**Calculated minimum direct gap, mean nearest-neighbour distance and density of crystals of space group R-3m**

None of the numbers below were measured. The minimum direct gap, mean nearest-neighbour distance and density of these 13 crystals of space group R-3m were calculated with HSE06 in the unnamed code. The mean atomic mass is not a calculated result. It follows directly from each crystal's formula.

| crystal | minimum direct gap (eV) | mean nearest-neighbour distance (Å) | density (g/cm³) | mean atomic mass (u) |
|---|---|---|---|---|
| Pb5Te3Se2 | 0.951 | 3.174 | 8.08 | 158 |
| SnPb6Se7 | 0.591 | 3.070 | 7.81 | 137 |
| SnPb6S7 | 0.653 | 2.968 | 7.16 | 113 |
| CsIBr2 | 3.321 | 2.989 | 4.09 | 105 |
| NbAuN2 | 0.747 | 2.061 | 9.97 | 79 |
| CuBiO2 | 2.993 | 1.960 | 7.36 | 76 |
| InAgS2 | 1.035 | 2.679 | 5.93 | 72 |
| LaAgO2 | 4.291 | 2.142 | 5.96 | 70 |
| InAgO2 | 2.537 | 2.107 | 7.14 | 64 |
| LaCuO2 | 3.969 | 1.967 | 5.38 | 59 |
| NbAgN2 | 1.841 | 2.090 | 7.11 | 57 |
| YCuO2 | 4.027 | 1.935 | 5.00 | 46 |
| Ca3MgC4N8 | 5.246 | 1.510 | 2.32 | 19 |

Pb5Te3Se2 has the largest mean nearest-neighbour distance in the table, at 3.174 Å, and Ca3MgC4N8 the smallest, at 1.510 Å. Look down the table and a trend appears: crystals whose mean atomic mass is higher usually have a mean nearest-neighbour distance that is larger.

NbAuN2 and LaAgO2 go against this trend. NbAuN2 has the higher mean atomic mass (79 u against 70 u), yet its mean nearest-neighbour distance is smaller, at 2.061 Å against 2.142 Å. Likewise, CuBiO2 has a higher mean atomic mass than InAgO2 (76 u and 64 u respectively), yet its mean nearest-neighbour distance is smaller: 1.960 Å, compared with 2.107 Å for InAgO2.